### Results for crystals of space group I-42d: lattice parameter a, formation energy and minimum direct gap

The table below lists lattice parameter a, formation energy and minimum direct gap for 8 crystals of space group I-42d, all calculated with TM in VASP.

```
crystal  a (Å)  formation energy (eV/atom)  minimum direct gap (eV)
SiS2      5.47                     -0.7464                    3.095
SrSiAs2   7.13                     -0.6600                    0.769
CaSiAs2   6.89                     -0.6000                    1.097
GeS2      5.52                     -0.4334                    2.950
MgSiAs2   5.93                     -0.2997                    1.127
GaAgTe2   6.33                     -0.1756                    0.649
ZnGeP2    5.43                     -0.1548                    1.279
ZnGeSb2   6.07                      0.0748                    0.195
```

In most cases a larger minimum direct gap goes along with a smaller lattice parameter a. Compare SrSiAs2 with ZnGeSb2: SrSiAs2 has the larger minimum direct gap, 0.769 eV against 0.195 eV, and still its lattice parameter a is larger, 7.13 Å against 6.07 Å. The largest lattice parameter a in the table belongs to SrSiAs2, at 7.13 Å, and the smallest to ZnGeP2, at 5.43 Å. The series MgSiAs2 5.93 Å, CaSiAs2 6.89 Å, SrSiAs2 7.13 Å swaps one element for the next one down its group, and the lattice parameter a goes up each time.